The following table reports the band gap and layer spacing of 11 sheets that contain sulfur. All values were computed at the r2SCAN+D3(BJ)-ATM level with the unnamed plane-wave code.

```
crystal        form  band gap (eV)  layer spacing (Å)
ZnIn2S4    2 layers           0.00              12.45
BiSbS3     2 layers           0.97               9.34
WSeS       3 layers           1.01               6.47
WS2        5 layers           1.20               6.27
Sn4Se7S    2 layers           1.03               6.25
TaS2       3 layers           0.00               6.20
VWS4       3 layers           0.00               6.09
TiSnSe2S2  2 layers           0.00               6.07
SnS2       5 layers           1.88               6.01
ZrHfS4     2 layers           1.48               5.91
NbSnS4     3 layers           0.00               5.81
```

The band gap and the layer spacing appear to be unrelated in this table.